Crystals of space group R3m that contain tellurium, calculated Poisson's ratio, minimum optical phonon frequency and lattice parameter a

For 7 crystals of space group R3m that contain tellurium, the table lists Poisson's ratio, minimum optical phonon frequency and lattice parameter a as calculated at the LDA level in SIESTA 5.4.2.

| crystal | Poisson's ratio | min. optical phonon at Γ (cm⁻¹) | a (Å) |
|---|---|---|---|
| Ga2TeSe | 0.245 | 50.28 | 3.9037 |
| ReTeS | 0.328 | 105.98 | 3.2427 |
| GeSb2Te2S2 | 0.252 | 41.16 | 4.0518 |
| MoTeS | 0.236 | 162.49 | 3.3241 |
| InTe | 0.273 | 34.07 | 4.2737 |
| NiPtTe2 | 0.348 | 85.72 | 3.8563 |
| In4TeSe2S | 0.292 | 22.13 | 4.0456 |

Where the minimum optical phonon frequency is higher, the lattice parameter a tends to be smaller. GeSb2Te2S2 goes against this. Its minimum optical phonon frequency is higher than that of In4TeSe2S (41.16 cm⁻¹ against 22.13 cm⁻¹), yet its lattice parameter a is larger (4.0518 Å against 4.0456 Å).